### Computed estimated Vickers hardness, formation energy and transverse speed of sound for crystals that contain aluminium

Here are estimated Vickers hardness, formation energy and transverse speed of sound of 16 crystals that contain aluminium. Every number comes from a PET-OMat-S calculation in UPET.

| crystal | structure | estimated Vickers hardness (GPa) | formation energy (eV/atom) | transverse speed of sound (km/s) |
|---|---|---|---|---|
| AlGa4P4N | R3m | 7.1 | -0.39 | 3.4 |
| Al3Ga4As7 | R3m | 5.9 | -0.40 | 3.0 |
| AlInP2 | P-4m2 | 5.7 | -0.42 | 3.2 |
| Al3Ga2Sb2As3 | Cm | 5.2 | -0.30 | 2.8 |
| Al5Sb2P3 | R3m | 5.2 | -0.36 | 3.3 |
| Al2SbAs | P-4m2 | 4.9 | -0.28 | 2.9 |
| AlGa5In2As8 | Cm | 4.9 | -0.31 | 2.6 |
| Al2SbAs | Pmc2_1 | 4.9 | -0.29 | 2.9 |
| AlInAs2 | P-4m2 | 4.7 | -0.34 | 2.6 |
| AlIn2As2P | Imm2 | 4.6 | -0.32 | 2.6 |
| AlGaIn2As4 | Pmm2 | 4.5 | -0.30 | 2.5 |
| AlIn6As5N2 | Cm | 4.5 | -0.10 | 2.3 |
| Al2In3SbAs4 | Cm | 4.2 | -0.27 | 2.4 |
| AlGa6InSb8 | F-43m | 4.0 | -0.13 | 2.3 |
| Al2In4Sb3As3 | P3m1 | 3.6 | -0.18 | 2.2 |
| AlGaIn2Sb4 | R3m | 3.2 | -0.11 | 2.0 |

Formation energy ranges from -0.42 eV/atom for AlInP2 to -0.10 eV/atom for AlIn6As5N2. Sorting by transverse speed of sound roughly reverses the order by formation energy, with a higher transverse speed of sound usually meaning a lower formation energy. Al2SbAs (P-4m2) goes against this: its transverse speed of sound is higher than that of AlGa5In2As8 (2.9 km/s against 2.6 km/s), yet its formation energy is higher (-0.28 eV/atom against -0.31 eV/atom). For the 4 entries that contain phosphorus, the average formation energy comes to -0.37 eV/atom, and for the remainder to -0.25 eV/atom.